## Table: volume per atom, minimum direct gap and density for crystals of three elements

For 13 crystals of three elements I calculated the volume per atom, minimum direct gap and density with PBE+D3(BJ), using VASP, and the following table sets out the results. The column with the mean atomic mass needs no calculation, since the formula already fixes it.

| crystal | structure | volume per atom (Å³) | minimum direct gap (eV) | mean atomic mass (u) | density (g/cm³) |
|---|---|---|---|---|---|
| W2TeSe3 | P-3m1 | 20.90 | 0.954 | 122.0 | 9.694 |
| HfAsI | P3m1 | 27.26 | 1.733 | 126.8 | 7.721 |
| Hf5Se4S6 | P-3m1 | 22.59 | 1.302 | 93.4 | 6.863 |
| BiSb3S6 | R3m | 24.05 | 0.280 | 76.7 | 5.292 |
| Al5AgS8 | F-43m | 18.19 | 1.478 | 35.7 | 3.256 |
| SbBrO | P4/nmm | 19.83 | 1.979 | 72.6 | 6.076 |
| CdSe4S | Pmn2_1 | 31.03 | 0.592 | 76.7 | 4.106 |
| MgGeN2 | P3m1 | 11.99 | 0.206 | 31.2 | 4.326 |
| TaAsF8 | Cmmm | 15.20 | 2.788 | 40.8 | 4.455 |
| ZrSn3Se8 | P-3m1 | 25.35 | 0.757 | 89.9 | 5.891 |
| ZrHf3Se8 | P2/m | 24.24 | 0.393 | 104.9 | 7.183 |
| Sc2Zn2S5 | P-3m1 | 18.48 | 1.714 | 42.3 | 3.803 |
| AlB3N4 | P-4m2 | 6.90 | 3.473 | 14.4 | 3.475 |

Where the mean atomic mass is higher, the volume per atom is mostly larger as well. I would point to W2TeSe3 and CdSe4S as a case that goes against this. Although W2TeSe3 has the higher mean atomic mass (122.0 u, compared with 76.7 u), its volume per atom (20.90 Å³) is smaller than that of CdSe4S (31.03 Å³).